# Lattice parameter a and density of states near the Fermi level: crystals of space group Pmm2 that contain silicon

This table holds calculated lattice parameter a and density of states near the Fermi level for 10 crystals of space group Pmm2 that contain silicon. The method is rev-vdW-DF2, and the program is CP2K. Unlike the other columns, the mean atomic mass is taken from the formula alone.

```
crystal,a (Å),DOS within 0.2 eV of the Fermi level (states/eV per atom),mean atomic mass (u)
HfTiMo2Si4,3.039,0.53,66
ZrSiC2,2.641,0.40,36
ZrHfTa2Si4,3.065,0.49,93
TiSiC2,2.577,0.40,25
HfTiW2Si4,3.024,0.46,88
SiSnC2,2.643,0.34,43
SnGeSiC,3.282,0.31,58
SiPbC2,2.676,0.33,65
TiNbW2Si4,3.120,0.50,78
HfSiC2,2.654,0.36,58
```

- Crystals with a larger lattice parameter a mostly have a higher mean atomic mass too.
- SnGeSiC and HfTiW2Si4 go against this. SnGeSiC has the larger lattice parameter a, 3.282 Å to 3.024 Å, while its mean atomic mass of 58 u is lower than the 88 u of HfTiW2Si4.
- The lattice parameter a ranges from 2.577 Å for TiSiC2 up to 3.282 Å for SnGeSiC.
- Mean lattice parameter a: 2.745 Å for the 6 crystals that contain carbon, 3.062 Å for all others.